## Calculated density and mean nearest-neighbour distance of crystals of space group I-4m2

For 13 crystals of space group I-4m2, the density and mean nearest-neighbour distance were obtained from PET-MAD-S 1.6 calculations carried out with UPET 0.3.1, and the results are collected in the following table. Unlike the other columns, the mean atomic mass is determined by the formula alone and was not calculated.

| crystal | density (g/cm³) | mean nearest-neighbour distance (Å) | mean atomic mass (u) |
|---|---|---|---|
| TiSiO4 | 3.9 | 1.791 | 23 |
| Mg2Zn3O5 | 4.6 | 1.971 | 32 |
| MgCuAsCl | 4.2 | 2.539 | 50 |
| GeO2 | 3.4 | 1.743 | 35 |
| AlIn2N3 | 6.1 | 2.036 | 50 |
| In3As2N | 6.0 | 2.433 | 85 |
| Mg2HgTe2Se | 5.1 | 2.711 | 97 |
| TlAgTe2 | 8.0 | 2.989 | 142 |
| TiGeO4 | 4.7 | 1.892 | 31 |
| Al5In2As7 | 4.3 | 2.490 | 64 |
| In2CuAsSe2 | 5.6 | 2.525 | 88 |
| ZrTiSe4 | 5.2 | 2.573 | 76 |
| Mg2Cd3Te5 | 4.9 | 2.812 | 102 |

The mean nearest-neighbour distance ranges from 1.743 Å for GeO2 to 2.989 Å for TlAgTe2. A larger mean nearest-neighbour distance is usually accompanied by a higher mean atomic mass in this table. Not every crystal fits. MgCuAsCl has a larger mean nearest-neighbour distance than In3As2N (2.539 Å against 2.433 Å), but a lower mean atomic mass (50 u against 85 u).